## Table of phonon-limited resistivity at 300 K, density of states near the Fermi level and lattice parameter a for crystals of space group Pm-3m

The table below lists the phonon-limited resistivity at 300 K, density of states near the Fermi level and lattice parameter a of 14 crystals of space group Pm-3m. I calculated all values with r2SCAN in the unnamed code.

```
crystal  resistivity from phonons at 300 K (μΩ cm)  DOS within 0.2 eV of the Fermi level (states/eV per atom)  a (Å)
Hf3CuN4                                      15.16                                                        0.3   4.48
ZrHf3N4                                      15.29                                                        0.3   4.54
Hf3TaC4                                      16.62                                                        0.2   4.59
Ti4CN3                                       17.46                                                        0.4   4.25
Zr4O                                         20.42                                                        0.7   4.55
Hf4BN3                                       20.66                                                        0.3   4.59
Hf4O                                         21.99                                                        0.6   4.49
Zr4BN3                                       23.40                                                        0.3   4.66
MgSc3O                                       28.02                                                        0.5   4.48
Ti4O                                         28.46                                                        0.7   4.15
La3SnO                                       42.40                                                        0.9   5.06
Ti3AlB                                       42.68                                                        0.6   4.26
La3ScN                                       44.89                                                        1.0   5.18
Ba3MgO                                       62.88                                                        0.9   5.59
```

The highest phonon-limited resistivity at 300 K in the table belongs to Ba3MgO, at 62.88 μΩ cm, and the lowest to Hf3CuN4, at 15.16 μΩ cm. On the whole, the phonon-limited resistivity at 300 K is higher where the density of states near the Fermi level is higher, though not in every case.

The tendency does not hold for Zr4O and MgSc3O. The density of states near the Fermi level of Zr4O is 0.7 states/eV per atom and that of MgSc3O is 0.5 states/eV per atom, but the phonon-limited resistivity at 300 K of Zr4O, 20.42 μΩ cm, is lower than the 28.02 μΩ cm of MgSc3O. The series Ti4O 28.46 μΩ cm, Zr4O 20.42 μΩ cm, Hf4O 21.99 μΩ cm differs in a single element, taken from successive rows of one group, yet the phonon-limited resistivity at 300 K does not move steadily one way. Of the crystals in the table, 5 contain hafnium. Their mean phonon-limited resistivity at 300 K is 17.94 μΩ cm, while the others average 34.51 μΩ cm.